The table lists the elastic constant C12 and elastic constant C44 of 11 crystals that contain magnesium, calculated with PET-OMAD-S in UPET.

```
crystal        structure  C12 (GPa)  C44 (GPa)
Mg2SiSnN4            I-4     101.99        113
CaMgO2              R-3m      79.18         88
MgSnB2O6             R-3     100.53         68
LiMgN       half-Heusler      19.82         61
MgCuPdSn           F-43m     100.64         61
MgPb2SeS2           P3m1      33.00         43
Mg12BiAs6P          R-3m      28.29         30
Li2MgSb           P4/mmm      15.63         22
Mg4PI5             P-62m      25.55         14
Mg2Cd4Se5S          P3m1      43.94         12
Na4MgAg             I422      13.91          7
```

Mg2SiSnN4 has the highest elastic constant C12 in the table, 101.99 GPa. The lowest is that of Na4MgAg, 13.91 GPa. Crystals with a higher elastic constant C12 tend to have a higher elastic constant C44. An exception is Mg2Cd4Se5S: its elastic constant C12 is higher than that of LiMgN (43.94 GPa against 19.82 GPa), yet its elastic constant C44 is lower (12 GPa against 61 GPa). Within the table, the 3 crystals that contain tin show a mean elastic constant C12 of 101.05 GPa, compared with 32.41 GPa for those that do not.